Calculated maximum atomic spin moment and band gap of crystals of three elements

The following table covers 9 crystals of three elements. The maximum atomic spin moment and band gap given there were calculated in VASP with mBJ. The crystal structures had been relaxed beforehand with PBEsol. The column for mean atomic mass requires no calculation, since it follows from the formula.

| crystal | structure | mean atomic mass (u) | max. spin moment of an atom (μB) | band gap (eV) |
|---|---|---|---|---|
| HfV3O8 | P-4m2 | 38.28 | 0.92 | 0.0 |
| K2FeO4 | Cmcm | 28.29 | 0.94 | 2.5 |
| MgCo2O3 | P3m1 | 31.69 | 2.73 | 1.9 |
| MgCoF4 | Cmmm | 26.54 | 2.86 | 6.1 |
| CaCoF4 | Cmmm | 29.17 | 2.86 | 6.0 |
| MgFeF4 | Cmmm | 26.02 | 3.79 | 3.0 |
| TaFeO4 | I-4m2 | 50.13 | 4.07 | 2.8 |
| Mn2SeO | P-4m2 | 51.21 | 4.09 | 0.6 |
| MnSiN2 | Pna2_1 | 27.76 | 4.12 | 2.6 |

The band gap does not follow the maximum atomic spin moment in any clear way here. Of the crystals in the table, MnSiN2 has the largest maximum atomic spin moment, at 4.12 μB, and HfV3O8 has the smallest maximum atomic spin moment, at 0.92 μB.